### Computed maximum gap near the Fermi level, maximum shift of a host atom and outward shift of the neighbours for point defects in crystals that contain tellurium

The data set covers 9 point defects in crystals that contain tellurium. For each of them it gives the maximum gap near the Fermi level, maximum shift of a host atom and outward shift of the neighbours, calculated with r2SCAN using the unnamed code.

| crystal | crystal structure | defect | max. gap near the Fermi level (eV) | max. shift of a host atom (Å) | mean outward shift of neighbours (Å) |
|---|---|---|---|---|---|
| Ga2Ag2Te3S | C2 | S-on-Te antisite (site 1 of 2), cell of 32 atoms | 0.884 | 0.3 | -0.228 |
| La5AgTe8 | I-4 | Ag-on-Te antisite (site 1 of 2), cell of 28 atoms | 0.910 | 1.3 | -0.155 |
| Zn2CdTe3 | P3m1 | Zn-on-Cd antisite, cell of 24 atoms | 1.385 | 0.2 | -0.136 |
| Bi5SbTe9 | – | Te vacancy (site 7 of 9), sheet, cell of 29 atoms | 0.848 | 0.4 | -0.116 |
| Ga2In2Te5S | Cm | In vacancy (next to 1 S and 3 Te), cell of 29 atoms | 0.584 | 1.1 | -0.085 |
| Bi2Sb4Te9 | – | Sb-on-Te antisite (site 3 of 9), sheet, cell of 30 atoms | 0.762 | 0.1 | -0.073 |
| Ge2Sn4Te3Se3 | Pm | Ge vacancy (next to 1 Se and 5 Te), cell of 23 atoms | 0.577 | 0.4 | 0.026 |
| Pb7TeSeS5 | R3m | Se-on-S antisite (site 3 of 5), cell of 42 atoms | 0.689 | 0.1 | 0.059 |
| ZnHg2TeS2 | Imm2 | Te-on-Zn antisite, cell of 30 atoms | 0.304 | 0.6 | 0.556 |

- A larger outward shift of the neighbours usually comes with a smaller maximum gap near the Fermi level in this table, with some exceptions.
- One exception is the Zn-on-Cd antisite in Zn2CdTe3: its outward shift of the neighbours is larger than that of the S-on-Te antisite in Ga2Ag2Te3S (-0.136 Å against -0.228 Å), yet its maximum gap near the Fermi level is larger, at 1.385 eV against 0.884 eV.
- The largest maximum gap near the Fermi level in the table belongs to the Zn-on-Cd antisite in Zn2CdTe3, at 1.385 eV, and the smallest to the Te-on-Zn antisite in ZnHg2TeS2, at 0.304 eV.
- The 4 crystals that contain sulfur have a mean maximum gap near the Fermi level of 0.615 eV. For the others, the mean is 0.896 eV.